**A computational survey of minimum direct gap and mean nearest-neighbour distance in crystals that contain barium**

Here I report calculated minimum direct gap and mean nearest-neighbour distance for 8 crystals that contain barium. All values come from AM05 calculations carried out in SIESTA.

| crystal | structure | minimum direct gap (eV) | mean nearest-neighbour distance (Å) |
|---|---|---|---|
| BaSrZr2O6 | P4/mmm | 3.4 | 2.2439 |
| BaSr2Zr3O9 | P-3m1 | 3.4 | 2.2361 |
| BaSr2Hf3O9 | P-3m1 | 3.8 | 2.2214 |
| Ba2ZrTiO6 | P4mm | 2.4 | 2.1391 |
| BaTi2PbO6 | P4/mmm | 1.9 | 2.1365 |
| Ba3Ti2O7 | Fmm2 | 2.4 | 2.1258 |
| BaSr2Ti3O9 | P-3m1 | 2.0 | 2.1194 |
| BaCaTi2O6 | P4/mmm | 2.0 | 2.1021 |

As a rule, though not without exceptions, the crystals with a larger minimum direct gap are also those whose mean nearest-neighbour distance is larger. An exception: BaSr2Hf3O9 has a larger minimum direct gap than BaSrZr2O6 (3.8 eV against 3.4 eV), yet its mean nearest-neighbour distance of 2.2214 Å is smaller than the 2.2439 Å of BaSrZr2O6. BaSr2Hf3O9 shows the largest minimum direct gap in the table, 3.8 eV, while BaTi2PbO6 shows the smallest, 1.9 eV.